Computed band gaps of crystals that contain oxygen

We calculate the band gaps of 13 crystals that contain oxygen with PBEsol, using Quantum ESPRESSO, and collect the results below. We relax all structures with PBE before these calculations. Unlike the other columns, the mean atomic mass follows from the formula rather than from the calculations.

| crystal | structure | band gap (eV) | mean atomic mass (u) |
|---|---|---|---|
| Si2GePbO8 | Pm | 0.71 | 38.7 |
| SrCaPb2O6 | P4/mmm | 0.00 | 63.8 |
| Li4Ta3NbGe4O20 | Pm | 3.55 | 39.8 |
| BaSrIrO4 | I4mm | 0.00 | 68.7 |
| ZrHfV2O8 | C222 | 0.00 | 41.6 |
| TiSnPb2O6 | P4/mmm | 1.83 | 67.7 |
| MgHfAl2O6 | Pmma | 3.64 | 35.3 |
| ZrSnO4 | P-4m2 | 1.68 | 45.7 |
| Ti2N2O | Cmc2_1 | 2.05 | 27.9 |
| ZrRuSnPbO6 | R3m | 0.00 | 61.4 |
| MnH4Cl2O2 | C2/m | 1.87 | 18.0 |
| SiGeO4 | F-43m | 4.08 | 27.5 |
| SiGeO4 | Cc | 4.11 | 27.5 |

The mean atomic mass hardly separates BaSrIrO4 (68.7 u) from TiSnPb2O6 (67.7 u), while the band gap does: 0.00 eV against 1.83 eV. Crystals with a higher mean atomic mass mostly have a smaller band gap. One exception is TiSnPb2O6 compared with ZrHfV2O8. Its mean atomic mass is higher (67.7 u against 41.6 u), while its band gap is larger (1.83 eV against 0.00 eV).

As a rule, PBEsol underestimates band gaps relative to measurement.